Using VASP 6.6.1 at the PBE level, we obtained the densities of 16 crystals that contain iodine, as listed below. Mean atomic masses were taken from the formulas and are not results of the calculations.

```
crystal,structure,mean atomic mass (u),density (g/cm³)
PrW2I2,P6_3/mmc,152.5,9.57
SbI2,I4/mmm,125.2,5.95
PbSe2I2,I4/mmm,123.8,5.92
AgI,wurtzite,117.4,5.36
BaHgI4,P-6m2,140.9,5.17
SbI2,rutile,125.2,4.85
YMgI2,P4/mmm,91.8,4.81
TmI4,F-43m,135.3,4.76
InCdI3,cubic perovskite,121.6,4.75
PtICl,P6_3mc,119.1,4.74
SrGaI3,cubic perovskite,107.6,4.36
Si2I,P4/nmm,61.0,4.11
MgSI,P-6m2,61.1,3.72
Ca3HfI,Pm-3m,85.1,3.61
SbI,wurtzite,124.3,3.41
K2ICl,R-3m,60.1,2.56
```

At 9.57 g/cm³, the density of PrW2I2 is the highest in the table. That of K2ICl, 2.56 g/cm³, is the lowest. With few exceptions, the mean atomic mass is higher where the density is higher. One departure from this trend involves YMgI2 and SbI: although the density of YMgI2 is higher (4.81 g/cm³ versus 3.41 g/cm³), its mean atomic mass, 91.8 u, is lower than that of SbI, 124.3 u. The lower density of SbI compared with YMgI2, despite its heavier atoms, follows from its volume per atom of 60.6 Å³ against 31.7 Å³. As density equals mean atomic mass divided by volume per atom, the larger volume accounts for the difference. Nor does the tendency hold for PbSe2I2 and TmI4. Here the density of PbSe2I2, 5.92 g/cm³, is higher than the 4.76 g/cm³ of TmI4, but the corresponding mean atomic mass values are 123.8 u and 135.3 u, so the mean atomic mass of PbSe2I2 is lower. A larger volume per atom (47.1 Å³ against 34.7 Å³) makes TmI4 the less dense of the two, although its atoms are heavier than those of PbSe2I2. This follows from density being the mean atomic mass over the volume per atom. Although their densities are almost equal, 4.81 g/cm³ for YMgI2 and 4.76 g/cm³ for TmI4, the mean atomic masses differ markedly: 91.8 u against 135.3 u.